# Crystals of three elements: calculated volume per atom, density and entropy at 298 K

The volume per atom, density and entropy at 298 K shown in the table for 12 crystals of three elements are not measured but computed, using PET-OMAD-S as implemented in UPET 0.3.1. The column for mean atomic mass stands apart from the rest, because it is determined by the formula rather than obtained from the calculations.

```
crystal,volume per atom (Å³),density (g/cm³),entropy at 298 K (J/(K·mol of atoms)),mean atomic mass (u)
Sc2SeS (P4/mmm),18.3,4.55,28.69,50.24
ScAl2In (P4/mmm),18.5,4.79,29.83,53.44
Li2InPd (F-43m),15.7,6.21,31.38,58.78
ZrCo2Si2 (I4/mmm),13.1,6.70,22.73,53.05
LiZnN (half-Heusler),9.5,5.01,18.01,28.78
In3SbP2 (I-4m2),28.2,5.18,36.78,88.03
LaCu2Si2 (Fmmm),16.5,6.48,31.51,64.43
La2AsP (P4/mmm),28.1,5.68,42.12,95.93
Sc2NiPd (Heusler),16.4,6.45,37.17,63.76
K2IBr (P4/mmm),39.3,3.01,52.65,71.25
LiAlCu2 (Heusler),12.3,5.44,28.29,40.25
B2SbP (P-4m2),14.4,5.04,16.09,43.59
```

The table suggests that the entropy at 298 K follows the mean atomic mass in the same direction, so that a higher mean atomic mass generally goes along with a higher entropy at 298 K. Compare ZrCo2Si2 with Sc2SeS: ZrCo2Si2 has the higher mean atomic mass, 53.05 u against 50.24 u, while its entropy at 298 K of 22.73 J/(K·mol of atoms) is lower than the 28.69 J/(K·mol of atoms) of Sc2SeS.